For 9 crystals of space group Pmmm that contain nickel, the lattice parameter a and longitudinal speed of sound were calculated with MEAM, using LAMMPS. The results are given in the table below.

| crystal | a (Å) | longitudinal speed of sound (km/s) |
|---|---|---|
| Mn2FeNi5 | 3.579 | 5.6 |
| Fe2Co3Ni3 | 3.568 | 6.2 |
| Fe2CoNi5 | 3.563 | 6.0 |
| Mn2CoNi5 | 3.548 | 5.7 |
| Mn3Co2Ni7 | 3.543 | 5.7 |
| Ni3Pd | 2.591 | 5.4 |
| Mn2CoNi | 2.552 | 5.6 |
| MnFeNi2 | 2.549 | 5.7 |
| MnCoNi2 | 2.521 | 5.7 |

The lattice parameter a does not follow the longitudinal speed of sound in any clear way across this set. The lattice parameter a ranges from 2.521 Å for MnCoNi2 to 3.579 Å for Mn2FeNi5.